# Results for crystals of space group Cm that contain sulfur: band gaps

Scope: 8 crystals of space group Cm that contain sulfur. Quantities: band gaps. Method: PBEsol+D3(BJ), run in GPAW. Structural relaxation was done separately, with PBE+D3(BJ), prior to these calculations. Mean atomic mass is derived from the formula, not from the calculations. Band gaps from PBEsol+D3(BJ) are usually underestimated relative to measurement.

| crystal | mean atomic mass (u) | band gap (eV) |
|---|---|---|
| Al3Se2S | 45.16 | 1.16 |
| Ga3Se2S | 66.53 | 0.95 |
| Al2GaIn3Se4S2 | 70.68 | 0.91 |
| In6Te2Se3S | 101.09 | 0.55 |
| Ga3In3Se4S2 | 77.80 | 0.46 |
| BiSb3Te3S3 | 105.32 | 0.40 |
| In6Te4SeS | 109.20 | 0.35 |
| In3Se2S | 89.08 | 0.34 |

The mean atomic mass and the band gap tend to move in opposite directions. Where the mean atomic mass is higher, the band gap is mostly smaller. Compare BiSb3Te3S3 and In3Se2S. The mean atomic mass is 105.32 u for BiSb3Te3S3 and 89.08 u for In3Se2S, and the band gap is 0.40 eV for BiSb3Te3S3 and 0.34 eV for In3Se2S. The crystal with the higher mean atomic mass thus has the larger band gap, against the tendency. Al3Se2S has the largest band gap in the table, 1.16 eV, and In3Se2S the smallest, 0.34 eV. The band gap decreases steadily down the group in the series Al3Se2S 1.16 eV, Ga3Se2S 0.95 eV, In3Se2S 0.34 eV.